**A table of crystals of space group I-4m2 with their degree of spin polarisation near the Fermi level, density of states near the Fermi level and maximum atomic spin moment**

Below are 6 crystals of space group I-4m2. Their degree of spin polarisation near the Fermi level, density of states near the Fermi level and maximum atomic spin moment come from LAK calculations carried out in VASP. The geometries come from an earlier relaxation with r2SCAN.

```
crystal    degree of spin polarisation (%)  DOS within 0.2 eV of the Fermi level (states/eV per atom)  max. spin moment of an atom (μB)
SrMnAuAs2                               61                                                       0.25                               4.1
SrMnAgAs2                               76                                                       0.26                               4.1
SrMnCuAs2                               99                                                       0.23                               3.9
TiVO4                                  100                                                       0.55                               1.1
TiTaO4                                  78                                                       0.30                               0.7
Zn4CuO5                                100                                                       0.20                               0.6
```

Sorting the crystals by maximum atomic spin moment gives no clear pattern in their density of states near the Fermi level. TiVO4 has the highest density of states near the Fermi level in the table, 0.55 states/eV per atom, and Zn4CuO5 the lowest, 0.20 states/eV per atom. One element descends its group in the series SrMnCuAs2 0.23 states/eV per atom, SrMnAgAs2 0.26 states/eV per atom, SrMnAuAs2 0.25 states/eV per atom, yet the density of states near the Fermi level goes up and down rather than steadily one way.